# Minimum optical phonon frequency, mean nearest-neighbour distance and maximum zone-centre phonon frequency without LO shift for a set of crystals that contain carbon

Below are minimum optical phonon frequency, mean nearest-neighbour distance and maximum zone-centre phonon frequency without LO shift of 10 crystals that contain carbon. They come from SevenNet-0+D3(BJ) calculations run in SevenNet 0.13.0.

| crystal | structure | min. optical phonon at Γ (cm⁻¹) | mean nearest-neighbour distance (Å) | max. phonon at Γ, no LO shift (cm⁻¹) |
|---|---|---|---|---|
| Al2CO | P-6m2 | 278 | 1.9852 | 759 |
| Si6GeC7 | R3m | 91 | 1.8889 | 855 |
| CsCdCO3F | P-6m2 | -238 | 1.8525 | 1423 |
| RbCdHCO3 | P-6m2 | -184 | 1.6944 | 1548 |
| CdAgHCO3 | P-6m2 | -133 | 1.6252 | 1922 |
| Ge3CO8 | C2 | 79 | 1.6112 | 1032 |
| BC2N | Pmm2 | 614 | 1.5423 | 1117 |
| SiSnCO6 | P2 | -158 | 1.5272 | 1185 |
| SiCO4 | F222 | -141 | 1.4544 | 1317 |
| SiCO4 | F-43m | -192 | 1.4136 | 1289 |

For the minimum optical phonon frequency, CsCdCO3F marks the low end of the table and BC2N the high end. Sorting by the minimum optical phonon frequency roughly sorts the crystals by the maximum zone-centre phonon frequency without LO shift in reverse. The tendency does not hold for CdAgHCO3 and SiCO4 (F-43m). CdAgHCO3 has a higher minimum optical phonon frequency (-133 cm⁻¹ vs. -192 cm⁻¹). Its maximum zone-centre phonon frequency without LO shift is nonetheless higher (1922 cm⁻¹ vs. 1289 cm⁻¹). For the 3 crystals that contain cadmium, the mean minimum optical phonon frequency is -185 cm⁻¹. For the rest it is 82 cm⁻¹. Imaginary phonon frequencies appear in the table with a negative sign. Where they occur, the structure is not stable in its present form.